Crystals of space group Cmc2_1 that contain nitrogen: computed mean nearest-neighbour distance and lattice parameter c

For 10 crystals of space group Cmc2_1 that contain nitrogen, the mean nearest-neighbour distance and lattice parameter c were calculated with SevenNet-0 using SevenNet. The values are given below.

```
crystal   mean nearest-neighbour distance (Å)   c (Å)
AlIn2N3                                  2.04  5.5189
Mg2SbN3                                  2.03  5.4604
Ga2InN3                                  2.00  5.3969
Ti2SN2                                   1.99  5.3091
Hf2N2O                                   1.98  5.8333
Al2InN3                                  1.95  5.2363
Zn2GaNO2                                 1.94  5.3024
Ti2N2O                                   1.87  5.4021
Li2PNO2                                  1.72  4.7595
Si2N2O                                   1.68  4.9001
```

On the whole, mean nearest-neighbour distance increases along with lattice parameter c: where the lattice parameter c is larger, the mean nearest-neighbour distance is usually larger too. An exception is found for Hf2N2O and Mg2SbN3: Hf2N2O has the larger lattice parameter c of the two (5.8333 Å against 5.4604 Å), yet its mean nearest-neighbour distance is smaller (1.98 Å against 2.03 Å). In terms of lattice parameter c, Hf2N2O comes out on top with 5.8333 Å, and Li2PNO2 at the bottom with 4.7595 Å.